### Computed minimum direct gaps across crystals that contain germanium

Below are 9 crystals that contain germanium with their minimum direct gaps, as calculated in GPAW 26.7.0 with local orbitals with PBEsol. We relaxed the structures with r2SCAN first and then ran the calculations on them. Unlike the other columns, the mean atomic mass needs no calculation beyond the formula.

```
crystal       structure  mean atomic mass (u)  minimum direct gap (eV)
GePbSb2TeSe4         Cm                   107                     0.35
Cu2GeS3              Cc                    49                     0.16
HfSi2GeO8          Pmmm                    36                     1.41
ZnCu2GeS4           I-4                    49                     0.60
ZnCu2GeS4         I-42m                    49                     0.38
In2Ge2O7           C2/m                    44                     1.89
SiGe3O8            C2/m                    31                     2.13
Ge6TeSe5             Cm                    80                     0.54
Sc2GeTe4          I-4m2                    96                     0.27
```

On the whole, the mean atomic mass and the minimum direct gap move in opposite directions: a higher mean atomic mass tends to come with a smaller minimum direct gap. GePbSb2TeSe4 and Cu2GeS3 do not follow this. The mean atomic mass of GePbSb2TeSe4 is higher (107 u versus 49 u), but its minimum direct gap of 0.35 eV is larger than the 0.16 eV of Cu2GeS3. SiGe3O8 comes out with the largest minimum direct gap, at 2.13 eV, while Cu2GeS3 has the smallest minimum direct gap, at 0.16 eV. The 3 crystals that contain oxygen have a mean minimum direct gap of 1.81 eV, the others one of 0.38 eV.